**Data on distance to the site's neighbours and change in volume per atom for point defects in crystals that contain nitrogen**

We report the calculated distance to the site's neighbours and change in volume per atom of 8 point defects in crystals that contain nitrogen. All values come from SCAN runs in GPAW 26.7.0.

| crystal | crystal structure | defect | mean distance to neighbours (Å) | change in volume (%) |
|---|---|---|---|---|
| Ga2PN | P3m1 | 25% Si | 1.7405 | -1.86 |
| CdGeN2 | P3m1 | 25% C | 1.8814 | 0.64 |
| Ga3AlN4 | P-43m | 16.7% Sn | 2.0820 | 5.29 |
| AlGa2N3 | I-4m2 | Sn-doped, cell of 30 atoms | 2.0955 | 3.60 |
| Sc2Al3GaN6 | Amm2 | 16.7% C | 2.1436 | 2.30 |
| GaN | wurtzite | 25% Au | 2.1450 | 6.19 |
| Al2GaN3 | P3m1 | Hg-doped, cell of 24 atoms | 2.1909 | 3.10 |
| GaInN2 | Pmn2_1 | 25% S | 2.4373 | 18.84 |

With 2.4373 Å, GaInN2 with 25% S shows the largest distance to the site's neighbours. Ga2PN with 25% Si shows the smallest, with 1.7405 Å. Crystals with a larger change in volume per atom tend to have a larger distance to the site's neighbours as well. Compared with Sc2Al3GaN6 with 16.7% C, Ga3AlN4 with 16.7% Sn has a larger change in volume per atom, 5.29 % against 2.30 %, and nevertheless a smaller distance to the site's neighbours, 2.0820 Å against 2.1436 Å.